### A comparison of minimum direct gaps in crystals that contain tellurium

Listed below are the minimum direct gaps of 11 crystals that contain tellurium, as obtained from calculations at the LDA level with VASP 6.6.1. The crystal structures used in these calculations had previously been relaxed with HSE06+D3. The mean atomic mass is determined by the formula of each crystal and is therefore independent of the calculations.

<table>
<tr><th>crystal</th><th>mean atomic mass (u)</th><th>minimum direct gap (eV)</th></tr>
<tr><td>PTeH2C8F3 (P-1)</td><td>20.9</td><td>1.23</td></tr>
<tr><td>Bi2Sb2Te3S3 (Pm)</td><td>114.0</td><td>0.17</td></tr>
<tr><td>TeH5C5N3 (P-1)</td><td>16.8</td><td>1.16</td></tr>
<tr><td>InGeTe3 (R-3)</td><td>114.0</td><td>0.49</td></tr>
<tr><td>TeH6C8 (P2_1)</td><td>15.3</td><td>1.99</td></tr>
<tr><td>TeH4CN2 (Pnma)</td><td>21.5</td><td>2.67</td></tr>
<tr><td>In2Bi2Te3S3 (Pm)</td><td>112.7</td><td>0.50</td></tr>
<tr><td>Y2Bi2Te3S3 (Pm)</td><td>107.5</td><td>0.66</td></tr>
<tr><td>Sn4TeS7 (P3m1)</td><td>68.9</td><td>0.78</td></tr>
<tr><td>Al2Bi2Te3S3 (Pm)</td><td>95.1</td><td>0.61</td></tr>
<tr><td>Bi2Te3 (R-3m)</td><td>160.2</td><td>0.31</td></tr>
</table>

TeH4CN2 shows the largest minimum direct gap in the set, 2.67 eV, while the smallest minimum direct gap, 0.17 eV, is found for Bi2Sb2Te3S3. In the majority of cases, the crystals of larger minimum direct gap are those of lower mean atomic mass.

An exception is TeH4CN2. Its minimum direct gap (2.67 eV) is larger than that of TeH5C5N3 (1.16 eV), yet its mean atomic mass, 21.5 u, is higher than the 16.8 u of TeH5C5N3. The mean minimum direct gap is 1.76 eV for the 4 entries that contain carbon and 0.50 eV for all other entries.